For this report I calculated the formation energy and maximum zone-centre phonon frequency without LO shift of 11 crystals of three elements, using LDA in ABINIT, and the results are gathered in the table below.

| crystal | formation energy (eV/atom) | max. phonon at Γ, no LO shift (cm⁻¹) |
|---|---|---|
| PbSb2O6 (P-31m) | -1.65 | 642 |
| Li2AgGe (F-43m) | -0.38 | 386 |
| Al3SbAs2 (I-4m2) | -0.34 | 371 |
| In3As2P (I-4m2) | -0.20 | 305 |
| MgZnSe2 (R3m) | -0.93 | 303 |
| NaBr2F (P4/mmm) | -1.48 | 292 |
| NaLi2Bi (Heusler) | -0.57 | 292 |
| LiAgS (half-Heusler) | -0.75 | 282 |
| LiBr2F (P4/mmm) | -1.38 | 277 |
| LiAgO (half-Heusler) | -0.79 | 263 |
| CaAuSb (half-Heusler) | -0.88 | 205 |

Knowing the maximum zone-centre phonon frequency without LO shift of a crystal in this table does not say much about its formation energy. With nearly equal maximum zone-centre phonon frequency without LO shift, 305 cm⁻¹ for In3As2P and 303 cm⁻¹ for MgZnSe2, the two crystals still have a clearly different formation energy, -0.20 eV/atom and -0.93 eV/atom. In3As2P comes out with the highest formation energy in the table, -0.20 eV/atom, whilst PbSb2O6 has the lowest formation energy, -1.65 eV/atom.